For this exercise we take 10 crystals of space group P-6m2 that contain germanium and tabulate their mean nearest-neighbour distance, density and density of states near the Fermi level, values that were calculated with PBE using VASP. Only the mean atomic mass does not stem from the calculations, since the formula already determines it.

| crystal | mean nearest-neighbour distance (Å) | density (g/cm³) | mean atomic mass (u) | DOS within 0.2 eV of the Fermi level (states/eV per atom) |
|---|---|---|---|---|
| Au4Si3Ge3 | 2.6380 | 9.22 | 109 | 0.43 |
| LuGaGe | 2.6738 | 8.76 | 106 | 0.30 |
| ZrWGe2 | 2.5923 | 9.28 | 105 | 0.92 |
| In6GeS | 2.7562 | 5.17 | 99 | 0.42 |
| Ta3GeS4O | 2.3496 | 7.23 | 84 | 0.37 |
| Ni2Ru2SiGe | 2.4281 | 9.25 | 70 | 0.79 |
| Nb3GeS4O | 2.3472 | 4.73 | 55 | 0.45 |
| MoGeCS | 2.2993 | 6.70 | 53 | 0.54 |
| Fe3GeS4O | 2.2225 | 4.16 | 43 | 1.05 |
| V3GeS4O | 2.2457 | 3.96 | 41 | 0.60 |

Broadly speaking, the crystals with a larger mean nearest-neighbour distance are also those with a higher mean atomic mass, though the link is a tendency rather than a rule. One exception is In6GeS compared with Au4Si3Ge3. Its mean nearest-neighbour distance of 2.7562 Å exceeds the 2.6380 Å of Au4Si3Ge3, while its mean atomic mass of 99 u is lower than the 109 u of Au4Si3Ge3. Compare Ta3GeS4O and Nb3GeS4O. Their mean nearest-neighbour distance is almost equal (2.3496 Å and 2.3472 Å), while the mean atomic mass is 84 u for the first and 55 u for the second. The series V3GeS4O 2.2457 Å, Nb3GeS4O 2.3472 Å, Ta3GeS4O 2.3496 Å replaces a single element by the next one down its group, and each step raises the mean nearest-neighbour distance. The mean nearest-neighbour distance is largest for In6GeS, at 2.7562 Å, and smallest for Fe3GeS4O, at 2.2225 Å.